# Effective electron mass, band gap and effective hole mass of crystals that contain selenium

I run PBEsol calculations in SIESTA for 16 crystals that contain selenium, and the table shows the resulting effective electron mass, band gap and effective hole mass. These values use structures that I first relax with PBE. Unlike the other columns, the mean atomic mass follows directly from the formula.

```
crystal,electron mass (mₑ),band gap (eV),hole mass (mₑ),mean atomic mass (u)
Cs6ZnSe4 (P6_3mc),0.27,1.50,1.696,107.16
YTlSeO (Pmm2),0.44,0.41,0.522,97.06
MgZn4Te4Se (Imm2),0.10,1.25,0.232,87.52
Ge3PbSe3S (R3m),0.44,0.48,0.256,86.76
ZnCd7TeSe3S4 (Pm),0.08,0.50,0.216,84.06
MgZnCd2Se4 (Pm),0.10,1.02,0.286,78.80
ZnBeCd2Se4 (Pm),0.10,0.92,0.266,76.89
Zn4CdSe5 (I-4m2),0.08,0.99,0.204,76.88
Zn7HgSe4S4 (Pm),0.11,1.12,0.331,68.90
Cs3K9Zn2Se8 (Cm),0.26,1.71,2.464,68.78
ScAlGa2Se6 (R3),0.13,0.66,0.804,68.52
Al2Cu2TeSe3 (C2),0.11,0.93,0.303,68.20
Zn7CdTeSe3S4 (Pm),0.11,0.68,0.287,66.43
Zn8TeSe3S4 (Pm),0.12,0.76,0.305,63.49
MgMnSe2 (R3m),3.03,0.84,0.356,59.30
Mg5ZnSe5S (Pm),0.19,2.21,0.480,51.15
```

The crystals that contain zinc (11 of them) have a mean effective electron mass of 0.14 mₑ, the others one of 0.83 mₑ. I see a tendency for the effective hole mass to be larger in crystals whose effective electron mass is larger. Against this tendency, Ge3PbSe3S has a larger effective electron mass than Zn7HgSe4S4 (0.44 mₑ against 0.11 mₑ) and yet a smaller effective hole mass (0.256 mₑ against 0.331 mₑ).